The change in volume per atom, substitution energy and distance to the site's neighbours of 13 point defects in crystals that contain gallium are collected here. Each value is the result of a calculation with SevenNet-l3i5+D3(BJ) in SevenNet.

| crystal | crystal structure | defect | change in volume (%) | substitution energy (eV) | mean distance to neighbours (Å) |
|---|---|---|---|---|---|
| GaN | zinc blende | C-doped, cell of 32 atoms | 0.23 | 2.8 | 1.93 |
| Al3Ga2InP6 | Cm | Si-doped, cell of 36 atoms | -0.63 | 0.2 | 2.28 |
| GaTe | P-6m2 | P-doped, cell of 32 atoms | -2.15 | 0.4 | 2.34 |
| GaP | zinc blende | Si-doped, cell of 32 atoms | 0.63 | 1.2 | 2.38 |
| GaCuSe2 | I-42d | Mo-doped, cell of 32 atoms | -0.12 | 2.3 | 2.39 |
| Ga4In3As2P5 | Cm | Si-doped, cell of 28 atoms | -0.31 | 1.1 | 2.46 |
| Ga4Te2SeS | P3m1 | Sb-doped, cell of 32 atoms | 1.52 | 1.4 | 2.61 |
| GaCo3SnS2 | R-3m | Zn-doped, cell of 28 atoms | 0.07 | 0.6 | 2.67 |
| GaInSe2 | P6_3mc | Hg-doped, −1.5% biaxial strain in the (0001) plane, cell of 32 atoms | 0.64 | 1.1 | 2.68 |
| Ga2In2Se3S | P3m1 | Cd-doped, cell of 32 atoms | 1.60 | 0.6 | 2.68 |
| GaAs | zinc blende | Te-doped, cell of 54 atoms | 1.17 | 1.9 | 2.70 |
| Ga3InSeS3 | P3m1 | I-doped, cell of 32 atoms | 1.92 | 0.3 | 2.75 |
| BaGa4Se7 | Pc | I-doped, cell of 24 atoms | 3.96 | 0.3 | 2.77 |

Where the change in volume per atom is larger, the distance to the site's neighbours is mostly larger too. Not every crystal fits. C-doped GaN has the larger change in volume per atom (0.23 %, against -0.31 % for Si-doped Ga4In3As2P5) but the smaller distance to the site's neighbours (1.93 Å, against 2.46 Å).